For 18 crystals that contain antimony, the density and volume per atom were calculated with PBE using VASP, and the results are collected in the following table. Derived from the formula alone, the mean atomic mass is not a calculated result.

\begin{tabular}{lrrrr}
\hline
crystal & structure & mean atomic mass (u) & density (g/cm³) & volume per atom (Å³) \\
\hline
InSb2 & fluorite & 119 & 6.3 & 31.7 \\
GeSbTe3 & P4mm & 115 & 5.7 & 33.8 \\
Ag2Sb & P6/mmm & 112 & 8.7 & 21.5 \\
In3Sb2As & Pmm2 & 110 & 6.6 & 27.7 \\
GaSb3 & Im-3m & 109 & 6.6 & 27.4 \\
GaSb2 & P-3m1 & 104 & 6.6 & 26.4 \\
GaSb5P & P4/mmm & 101 & 4.1 & 40.7 \\
GaSb & Immm & 96 & 6.7 & 23.9 \\
NiSb & rock salt & 90 & 8.2 & 18.3 \\
Ge2Sb & Pnnm & 89 & 5.6 & 26.4 \\
Ga5Sb3As2 & I-4m2 & 86 & 5.2 & 27.4 \\
Ga4Sb3P & Amm2 & 84 & 5.1 & 27.6 \\
Al3Ga2Sb5 & P1 & 83 & 4.6 & 30.2 \\
Al5InSb6 & P-4m2 & 82 & 4.3 & 31.2 \\
Sc2BSb3 & Cmc2\_1 & 78 & 4.8 & 26.8 \\
AlB2Sb3 & P4/mmm & 69 & 2.4 & 47.1 \\
Sb3P5 & F-43m & 65 & 3.0 & 36.5 \\
Be2Sb & P6/mmm & 47 & 5.3 & 14.5 \\
\hline
\end{tabular}

The density spans from 2.4 g/cm³ for AlB2Sb3 up to 8.7 g/cm³ for Ag2Sb. On the whole, a higher density goes with a smaller volume per atom in this table. Compared with Sc2BSb3, InSb2 has the higher density (6.3 g/cm³ against 4.8 g/cm³). Even so, its volume per atom is larger: 31.7 Å³ against 26.8 Å³. In the comparison of InSb2 and Sc2BSb3, the larger volume per atom belongs to InSb2, yet so does the higher density. Its atoms are heavier on average (119 u against 78 u), and that accounts for the difference. A mean density of 3.8 g/cm³ is found for the 3 crystals that contain aluminium, compared with 5.9 g/cm³ for the others.

Volumes from PBE tend to be slightly larger than measured ones, which makes the densities slightly too low.